Films with (100) faces that contain tellurium: calculated band gap, electron affinity and ionisation energy

Listed below are the calculated band gap, electron affinity and ionisation energy of 15 films with (100) faces that contain tellurium. All values come from HSE06@PBE calculations carried out in GPAW. All calculations use crystal structures that had previously been relaxed with PBE.

| crystal | crystal structure | film | band gap (eV) | electron affinity (eV) | ionisation energy (eV) |
|---|---|---|---|---|---|
| Ga2TeS2(100) | I4_1md | 14.5 Å | 2.689 | 3.1 | 5.82 |
| ZnCd4Te5(100) | Imm2 | 4.6 Å | 2.685 | 3.2 | 5.87 |
| ZnCd2Te3(100) | I-4m2 | 9.1 Å | 2.092 | 3.6 | 5.71 |
| Pb3TeSe2(100) | Immm | 8.9 Å | 1.276 | 3.6 | 4.90 |
| HgWTeO6(100) | P-42_1m | 5.3 Å | 4.397 | 3.9 | 8.26 |
| Cd2HgTe3(100) | I-4m2 | 9.4 Å | 1.645 | 4.0 | 5.61 |
| Cd3TeSeS(100) | Imm2 | 8.9 Å | 1.822 | 4.1 | 5.92 |
| As2Te3(100) | C2/m | 13.9 Å | 0.883 | 4.2 | 5.06 |
| Pb4TeS3(100) | C2/m | 21.3 Å | 1.146 | 4.3 | 5.42 |
| GaTlTeSe(100) | P4/mbm | 4.2 Å | 1.427 | 4.3 | 5.74 |
| Sr3Cd3Ge3Te8S4(100) | – | 13 Å, S at the surface | 1.338 | 4.4 | 5.72 |
| Te5Se(100) | C2 | 11.7 Å | 0.991 | 4.4 | 5.42 |
| Sr3Cd3Ge3Te8Se4(100) | – | 13 Å, Se at the surface | 1.258 | 4.5 | 5.77 |
| SrCdGeTe4(100) | – | 13 Å, Te at the surface | 1.113 | 4.7 | 5.77 |
| TeO3(100) | Pnma | 13.2 Å | 1.669 | 8.7 | 10.34 |

The highest ionisation energy in the table belongs to TeO3(100), at 10.34 eV, and the lowest to Pb3TeSe2(100), at 4.90 eV. The band gap broadly follows the ionisation energy: where the ionisation energy is higher, the band gap is mostly larger too. One exception concerns SrCdGeTe4(100) and Cd2HgTe3(100). The ionisation energy is higher for SrCdGeTe4(100) (5.77 eV) than for Cd2HgTe3(100) (5.61 eV), while the band gap of SrCdGeTe4(100), at 1.113 eV, is smaller than that of Cd2HgTe3(100), at 1.645 eV. Although the ionisation energy of Ga2TeS2(100) (5.82 eV) is close to that of Sr3Cd3Ge3Te8Se4(100) (5.77 eV), their band gap differs clearly: 2.689 eV against 1.258 eV.